Calculated substitution energy, gap between filled and empty levels, change in volume per atom and distance to the site's neighbours for 7 point defects in crystals that contain oxygen. Method: rVV10. Code: unnamed code.

```
crystal     crystal structure                      defect  substitution energy (eV)  gap between filled and empty levels (eV)  change in volume (%)  mean distance to neighbours (Å)
MoO3                   P2_1/m   N-doped, cell of 32 atoms                       4.5                                      0.85                 0.325                            2.004
CrO3                     Ama2   N-doped, cell of 32 atoms                       4.4                                      0.58                 0.833                            1.782
SrBi2O4                  C2/m   P-doped, cell of 28 atoms                       4.8                                      0.41                 9.229                            2.557
AgNO2                    Imm2   C-doped, cell of 32 atoms                      -1.3                                      0.05                -0.155                            1.246
HgO                      Pnma  Br-doped, cell of 32 atoms                       1.1                                      0.00                 6.872                            2.736
MgZn2Hg3O6               P3m1  Al-doped, cell of 36 atoms                      -4.2                                      0.00                -0.987                            1.829
Bi2S2O                   Cmme  As-doped, cell of 30 atoms                       1.8                                      0.00                 0.810                            2.926
```

Trend: larger gap between filled and empty levels, higher substitution energy. It holds for most rows, not all. Not all pairs follow. For C-doped AgNO2, gap between filled and empty levels is 0.05 eV and substitution energy is -1.3 eV. For As-doped Bi2S2O, gap between filled and empty levels is 0.00 eV and substitution energy is 1.8 eV. So the larger gap between filled and empty levels comes with the lower substitution energy here.

Defects: neutral. Energies: atoms exchanged with the pure elements.